### Computed electronic permittivity, density, static permittivity and longitudinal speed of sound across a set of crystals that contain chlorine

For each of 6 crystals that contain chlorine, the following table gives the electronic permittivity, density, static permittivity and longitudinal speed of sound as calculated with PBE+D3(BJ) in VASP 6.6.1.

| crystal | structure | electronic relative permittivity | density (g/cm³) | static relative permittivity | longitudinal speed of sound (km/s) |
|---|---|---|---|---|---|
| Au4BrCl3 | Imm2 | 5.6 | 7.937 | 6 | 1.74 |
| KNbCl6 | F-43m | 3.4 | 2.426 | 7 | 2.77 |
| BaCl2 | P-62m | 3.3 | 3.944 | 12 | 3.76 |
| BaCl2 | Pnma | 3.3 | 3.917 | 10 | 3.50 |
| BaCl2 | fluorite | 2.9 | 3.516 | 8 | 3.68 |
| CsCl | CsCl type | 2.8 | 3.957 | 8 | 2.77 |

There is a general tendency for the static permittivity to be higher where the longitudinal speed of sound is higher. Compared with BaCl2 (Pnma), BaCl2 (fluorite) has a higher longitudinal speed of sound (3.68 km/s vs. 3.50 km/s) and still a lower static permittivity (8 vs. 10), contrary to the trend.